Computed surface energy and mean nearest-neighbour distance for films that contain hafnium

For 6 films that contain hafnium, the surface energy and mean nearest-neighbour distance were calculated with MACE-MPA-0 using MACE 0.3.16 and are given below.

```
crystal           crystal structure    film  surface energy (J/m²)  mean nearest-neighbour distance (Å)
HfTiCN(11-20)                  R-3m   4.7 Å                   3.03                               2.1293
Hf2Ti2C3N(11-20)               R-3m   7.9 Å                   2.94                               2.1264
HfN(110)                  rock salt  19.3 Å                   2.38                               2.2269
Hf3As2S3(10-10)               P-62m   6.2 Å                   1.54                               2.4476
HfCo4Ge6(001)                 I-42m  12.8 Å                   1.31                               2.3502
ZrHfAs4(100)                 Pmn2_1   5.5 Å                   1.25                               2.6716
```

- Among these crystals, the mean nearest-neighbour distance of ZrHfAs4(100) is largest, at 2.6716 Å. That of Hf2Ti2C3N(11-20) is smallest, at 2.1264 Å.
- Crystals with a larger mean nearest-neighbour distance tend to have a lower surface energy.
- Compared with Hf2Ti2C3N(11-20), HfTiCN(11-20) has a larger mean nearest-neighbour distance, 2.1293 Å against 2.1264 Å, and nevertheless a higher surface energy, 3.03 J/m² against 2.94 J/m².